# Calculated work function and density of states near the Fermi level for films that contain aluminium

This page collects the calculated work function and density of states near the Fermi level of 17 films that contain aluminium, obtained with PBEsol in SIESTA. All crystal structures had been relaxed with another method, PBE, before these runs.

| crystal | crystal structure | film | work function (eV) | DOS within 0.2 eV of the Fermi level (states/eV per atom) |
|---|---|---|---|---|
| AlCu5(001) | P2/m | 19.0 Å | 4.94 | 0.29 |
| AlRh(110) | CsCl type | 12.7 Å | 4.83 | 0.33 |
| Al3TlAu4(100) | – | 13 Å, Tl at the surface | 3.79 | 0.38 |
| Al3Ga(100) | P2_1/m | 13.3 Å | 4.08 | 0.41 |
| Al4Ni3(001) | C2/m | 9.1 Å | 4.28 | 0.56 |
| Y2AlSi2(100) | Immm | 10.2 Å | 3.31 | 0.63 |
| Zr2AlN(10-10) | P6_3/mmc | 11.3 Å | 3.29 | 0.66 |
| Mn2ZnAl(110) | P4/mmm | 5.8 Å | 4.11 | 0.75 |
| TiAlCu2(110) | P4mm | 6.2 Å | 4.20 | 0.79 |
| AlFeCo2(110) | P4/mmm | 6.1 Å | 4.66 | 0.80 |
| AlCoAg(11-20) | P3m1 | 4.2 Å | 4.03 | 0.95 |
| AlFe6AsN2(100) | I-42m | 5.2 Å | 4.18 | 0.99 |
| AlCoCu(110) | half-Heusler | 3.9 Å | 4.14 | 1.03 |
| AlFe(110) | CsCl type | 10.2 Å | 4.46 | 1.04 |
| NbAlCo2(110) | P4/mmm | 7.9 Å | 4.28 | 1.12 |
| Ti2AlCu(110) | Pmmm | 7.0 Å | 4.07 | 1.18 |
| AlCo2Bi(001) | P2_1 | 10.0 Å | 3.95 | 1.75 |

- In this table, density of states near the Fermi level and work function show no clear relation.
- The highest density of states near the Fermi level belongs to AlCo2Bi(001) at 1.75 states/eV per atom, the lowest density of states near the Fermi level to AlCu5(001) at 0.29 states/eV per atom.
- Averaged over the 5 crystals that contain cobalt, the density of states near the Fermi level is 1.13 states/eV per atom. For the others it is 0.67 states/eV per atom.